Point defects in crystals that contain aluminium: calculated defect formation energy, density of states near the Fermi level and maximum shift of a host atom

We calculated the defect formation energy, density of states near the Fermi level and maximum shift of a host atom of 11 point defects in crystals that contain aluminium with LDA as implemented in VASP, and the table that follows reports the values obtained.

| crystal | crystal structure | defect | defect formation energy (eV) | DOS within 0.4 eV of the Fermi level (states/eV per atom) | max. shift of a host atom (Å) |
|---|---|---|---|---|---|
| Al6NiRu | P-6m2 | Ni-on-Al antisite (next to 7 Al, 1 Ni and 3 Ru), cell of 32 atoms | −1.04 | 0.25 | 0.29 |
| ZrHfAl4C5 | R3m | Hf-on-Al antisite (site 1 of 4), cell of 33 atoms | −0.54 | 0.14 | 0.18 |
| AlIn2AsP2 | P-3m1 | P-on-As antisite, cell of 24 atoms | 0.06 | 0.41 | 0.06 |
| Mg17Al6Tl6 | C2 | Tl vacancy (next to 1 Al, 9 Mg and 2 Tl), cell of 28 atoms | 0.35 | 0.37 | 1.15 |
| AlIr | R-3m | H interstitial, cell of 33 atoms | 0.45 | 0.49 | 0.06 |
| MgAl2 | P-3m1 | Al vacancy, cell of 26 atoms | 0.88 | 0.38 | 0.05 |
| AlRu3 | Fm-3m | Ru vacancy (next to 8 Ru), cell of 31 atoms | 1.14 | 1.17 | 0.05 |
| Hf2Al3Au | R-3m | Hf-on-Al antisite, cell of 24 atoms | 1.24 | 0.64 | 0.10 |
| BaAl4 | I4/mmm | Al vacancy (4-fold site), +1.5% biaxial strain in the (001) plane, cell of 24 atoms | 1.25 | 0.33 | 0.14 |
| Al3Rh2Ir | Cmmm | Al-on-Ir antisite, cell of 24 atoms | 2.29 | 0.33 | 0.09 |
| Al5BP2N4 | P3m1 | Al-on-P antisite (3-fold site), cell of 36 atoms | 2.47 | 0.13 | 0.23 |

A general tendency emerges from the data, in that a smaller maximum shift of a host atom is usually found in crystals with a higher density of states near the Fermi level. Not all crystals follow the trend, as the Tl vacancy in Mg17Al6Tl6 and the Hf-on-Al antisite in ZrHfAl4C5 show. The density of states near the Fermi level is higher for the Tl vacancy in Mg17Al6Tl6 (0.37 states/eV per atom versus 0.14 states/eV per atom), but the maximum shift of a host atom of the Tl vacancy in Mg17Al6Tl6, 1.15 Å, is larger than that of the Hf-on-Al antisite in ZrHfAl4C5, 0.18 Å.

All defects considered are neutral, with energies given for atoms exchanged with the pure elements.